# Computed mean nearest-neighbour distance and work function for films with (111) faces

Below are calculated values for 14 films with (111) faces. The table gives the mean nearest-neighbour distance and work function, computed with PBE in VASP 6.6.1.

```
crystal         crystal structure                     film  mean nearest-neighbour distance (Å)  work function (eV)
NiSi2(111)               fluorite                   18.9 Å                                 2.34               4.555
Al3Ag(111)             Cu3Au type                    4.7 Å                                 2.88               4.257
YIn3(111)              Cu3Au type                    5.4 Å                                 3.06               3.499
Tl(111)                       bcc                    5.7 Å                                 3.35               3.682
AuPt3(111)             Cu3Au type                    9.3 Å                                 2.81               5.598
Ag(111)                       fcc                   21.5 Å                                 2.92               4.425
LuGa3(111)                      –  10 Å, Ga at the surface                                 2.91               4.048
Fe3Pt(111)             Cu3Au type                    6.5 Å                                 2.62               4.823
La9InSn2(111)                   –   9 Å, Sn at the surface                                 3.43               3.004
Pd3Sn(111)             Cu3Au type                    4.7 Å                                 2.80               4.854
CoNi(111)                       –   8 Å, Ni at the surface                                 2.47               4.877
Li2Zn3Cu(111)                   –  11 Å, Cu at the surface                                 2.50               4.288
Ni3Au3Pd2(111)                  –   8 Å, Au at the surface                                 2.52               5.292
ScPt3(111)                      –   9 Å, Sc at the surface                                 2.78               4.862
```

As a tendency, the mean nearest-neighbour distance is smaller in crystals whose work function is larger. Compare AuPt3(111) with NiSi2(111). The work function is 5.598 eV for AuPt3(111) and 4.555 eV for NiSi2(111). The mean nearest-neighbour distance is 2.81 Å for AuPt3(111) and 2.34 Å for NiSi2(111), so it is larger for the crystal with the larger work function. Pd3Sn(111) and Li2Zn3Cu(111) also break the trend. Pd3Sn(111) has the larger work function (4.854 eV against 4.288 eV), but its mean nearest-neighbour distance is larger (2.80 Å against 2.50 Å).